**Surface energy and mean nearest-neighbour distance of films with (11-20) faces that contain chlorine**

For 12 films with (11-20) faces that contain chlorine, the surface energy and mean nearest-neighbour distance were calculated with PET-OMat-S using UPET, and the results are collected in the table below.

| crystal | crystal structure | film | surface energy (J/m²) | mean nearest-neighbour distance (Å) |
|---|---|---|---|---|
| LaCuNCl(11-20) | R3m | 8.0 Å | 0.525 | 1.9986 |
| Cu2AsCl(11-20) | P3m1 | 8.3 Å | 0.034 | 2.2622 |
| Cu3Ag2BrCl4(11-20) | R3m | 7.9 Å | -0.024 | 2.3362 |
| BaHfCCl(11-20) | R3m | 3.6 Å | 0.522 | 2.3530 |
| Li3AgPCl(11-20) | R3m | 3.5 Å | 0.404 | 2.3668 |
| Li4BrCl3(11-20) | R-3m | 9.3 Å | 0.278 | 2.4664 |
| NaAgBrCl(11-20) | R3m | 6.2 Å | 0.190 | 2.6233 |
| CsMgCl3(11-20) | P6_3/mmc | 7.5 Å | 0.128 | 2.6961 |
| KNaCl2(11-20) | R-3m | 4.3 Å | 0.201 | 2.7465 |
| Ag2BrCl(11-20) | R-3m | 6.1 Å | 0.276 | 2.7719 |
| Na5BrCl4(11-20) | R-3m | 6.0 Å | 0.312 | 2.8049 |
| Cs3BrCl2(11-20) | P-3m1 | 9.9 Å | 0.160 | 3.4271 |

The mean nearest-neighbour distance and the surface energy do not appear to be related in any consistent way here. The surface energies of Cu3Ag2BrCl4(11-20) and BaHfCCl(11-20), at -0.024 J/m² and 0.522 J/m², are well apart, even though their mean nearest-neighbour distances are nearly equal at 2.3362 Å and 2.3530 Å.